# Density, transverse speed of sound and Young's modulus of selected crystals that contain niobium

The table below lists density, transverse speed of sound and Young's modulus for 13 crystals that contain niobium, calculated with SevenNet-0 in SevenNet. Mean atomic mass is fixed by composition and is listed for reference, not as a result.

```
crystal,density (g/cm³),transverse speed of sound (km/s),mean atomic mass (u),Young's modulus (GPa)
K2NbVO6 (P4/mmm),4.228,4.852,31.80,250
HfTi2NbO8 (Pmmm),5.901,3.710,41.26,216
HfTi2NbO8 (Cmm2),5.888,3.696,41.26,213
TiTaNbO6 (C2/m),6.526,3.280,46.41,188
Hf2NbGeO8 (C2/m),8.273,3.261,54.21,230
ZrNbPb2O6 (P4/mmm),7.989,2.701,69.45,156
LiNbS2 (P-3m1),4.283,2.650,40.99,78
Nb2Co3Mo (R-3m),9.156,2.543,76.43,163
TaNbCo4 (F-43m),11.046,2.230,84.93,151
Nb5VNi2 (P-4m2),8.222,2.210,79.11,112
Nb3Ni (Pm-3n),8.417,2.203,84.35,114
NbNiSi (P4_222),6.379,2.047,59.89,77
NbGa10Mo (R-3),7.432,1.221,73.84,32
```

The Young's modulus of K2NbVO6 is the highest in the set (250 GPa), and that of NbGa10Mo is the lowest (32 GPa). Sorting by transverse speed of sound roughly sorts by Young's modulus as well, with a higher transverse speed of sound usually meaning a higher Young's modulus. Compare HfTi2NbO8 (Cmm2) with Hf2NbGeO8: transverse speed of sound 3.696 km/s against 3.261 km/s, so HfTi2NbO8 (Cmm2) has the higher transverse speed of sound. Its Young's modulus, 213 GPa, is still lower than the 230 GPa of Hf2NbGeO8. Mean Young's modulus: 209 GPa for the 6 crystals that contain oxygen, 104 GPa for the remaining ones.

Calculations of this kind don't show whether all of these crystals can be made. Some of them exist only on paper.